**Calculated volume per atom and formation energy of crystals that contain barium**

The table below lists the volume per atom and formation energy of 10 crystals that contain barium, all calculated with MACE-MPA-0 in MACE.

| crystal | structure | volume per atom (Å³) | formation energy (eV/atom) |
|---|---|---|---|
| Ba2Sc2CuO6 | I4/mmm | 15.27 | −2.512 |
| BaCaTi2O6 | P4mm | 12.89 | −3.226 |
| Ba2TiSnO6 | Pmm2 | 14.00 | −2.768 |
| BaCO3 | C2/m | 16.47 | −2.425 |
| Ba3Zr2S7 | I4/mmm | 27.14 | −1.860 |
| Ba2ZrTiO6 | Amm2 | 14.61 | −3.303 |
| Ba2Hf4SnPbO12 | Pmm2 | 14.76 | −3.115 |
| Ba2TaBiO6 | R-3 | 16.33 | −2.695 |
| Ba8Sb4H2O | I4/mmm | 35.06 | −1.189 |
| BaSrCuO3 | Pmmn | 16.20 | −2.137 |

In terms of formation energy, Ba2ZrTiO6 sits at the low end with −3.303 eV/atom and Ba8Sb4H2O at the high end with −1.189 eV/atom. On the whole, the volume per atom and the formation energy go up together: a larger volume per atom tends to come with a higher formation energy. The trend breaks for BaCO3 and BaSrCuO3. BaCO3 has a volume per atom of 16.47 Å³ and BaSrCuO3 one of 16.20 Å³, yet the formation energy is −2.425 eV/atom for BaCO3 and −2.137 eV/atom for BaSrCuO3, so lower for BaCO3.